The table lists the density, minimum optical phonon frequency and density of states near the Fermi level of 8 crystals that contain platinum, calculated with LDA in SIESTA.

```
crystal	density (g/cm³)	min. optical phonon at Γ (cm⁻¹)	DOS within 0.2 eV of the Fermi level (states/eV per atom)
Al2CoPt (Heusler)	10.17	159.1	0.6
NiPtTe2 (R3m)	10.24	85.7	0.5
PtSb2 (P-3m1)	10.57	115.7	0.5
Pt2Bi2Te5 (P-3m1)	10.02	30.8	0.5
AlCuPt (half-Heusler)	10.51	181.3	0.4
In2Pt (antifluorite)	11.09	143.7	0.4
MnPtSb (half-Heusler)	10.81	175.2	0.2
AlCuPt2 (P4/mmm)	14.99	97.7	0.2
```

On the whole, the density is lower where the density of states near the Fermi level is higher. The tendency does not hold for Al2CoPt and Pt2Bi2Te5: Al2CoPt has the higher density of states near the Fermi level, 0.6 states/eV per atom against 0.5 states/eV per atom, but a higher density, 10.17 g/cm³ against 10.02 g/cm³. The density ranges from 10.02 g/cm³ for Pt2Bi2Te5 to 14.99 g/cm³ for AlCuPt2.